# Crystals that contain silicon: computed electronic permittivity, static permittivity and longitudinal speed of sound

Here are the calculated electronic permittivity, static permittivity and longitudinal speed of sound for 14 crystals that contain silicon, obtained with PBEsol in the unnamed code.

```
crystal       structure  electronic relative permittivity  static relative permittivity  longitudinal speed of sound (km/s)
Zr3Si3N8             R3                             7.198                            21                               7.306
Si13Sn               R3                            14.076                            14                               7.739
MgCdSi2P4           I-4                             9.947                            12                               6.359
Mg3ZnSiSnO8         R3m                             3.748                            11                               7.396
Ge2SiN4              Cc                             5.401                            11                               8.504
La2Si2O7         P2_1/m                             3.384                            11                               5.806
Si7SnC8            P3m1                             7.539                            11                              10.437
Mg3SiGe2P3N3       P31m                             7.830                            11                               6.583
Mg2SiSnN4          P2_1                             5.233                            10                               7.645
Si3N4             I-43d                             4.742                            10                              11.457
ZnAg2SiS4        Pmn2_1                             6.812                             9                               4.731
Mg3ZnSi2O8         R-3m                             3.346                             9                               9.045
Si2GeN4              Pm                             4.577                             9                               9.512
ZrSi3Ge2O12          P1                             2.868                             6                               3.774
```

In this table the electronic permittivity and the longitudinal speed of sound show no clear relation. La2Si2O7 and Mg3ZnSi2O8 have nearly the same electronic permittivity (3.384 and 3.346) but clearly different longitudinal speeds of sound (5.806 km/s and 9.045 km/s).